Calculated values (PBEsol, Quantum ESPRESSO 7.5) of the work function and density of states near the Fermi level are tabulated for 12 films with (10-10) faces. Geometries: relaxed earlier with PBE.

\begin{tabular}{lrrrr}
\hline
crystal & crystal structure & film & work function (eV) & DOS within 0.2 eV of the Fermi level (states/eV per atom) \\
\hline
Pd3Te4I2(10-10) & – & 11 Å, I at the surface & 5.2 & 0.29 \\
AgAu(10-10) & R-3m & 6.8 Å & 4.9 & 0.34 \\
Cr3Ge3Te4S2(10-10) & – & 11 Å, S at the surface & 4.7 & 0.36 \\
Ta3W2N5(10-10) & – & 8 Å, W at the surface & 4.6 & 0.75 \\
AlCu(10-10) & R-3m & 6.4 Å & 4.4 & 0.32 \\
TiMoN2(10-10) & P-3m1 & 9.9 Å & 4.3 & 0.44 \\
TiAl3Ni2(10-10) & P-3m1 & 9.7 Å & 4.2 & 0.73 \\
ZrN(10-10) & NiAs type & 8.3 Å & 4.0 & 0.39 \\
TaN(10-10) & P-62m & 15.1 Å & 3.9 & 0.37 \\
NbN(10-10) & – & 8 Å, Nb at the surface & 3.7 & 0.47 \\
Sc(10-10) & hcp & 17.2 Å & 3.6 & 2.03 \\
Ti(10-10) & – & 14 Å, Ti at the surface & 3.6 & 1.22 \\
\hline
\end{tabular}

Of all entries, the density of states near the Fermi level is highest for Sc(10-10), at 2.03 states/eV per atom, and lowest for Pd3Te4I2(10-10), at 0.29 states/eV per atom. A higher density of states near the Fermi level tends to go with a smaller work function, though not in every case. Ta3W2N5(10-10) and TaN(10-10) run against this. Ta3W2N5(10-10) has the higher density of states near the Fermi level (0.75 states/eV per atom against 0.37 states/eV per atom), but its work function, 4.6 eV, is larger than the 3.9 eV of TaN(10-10).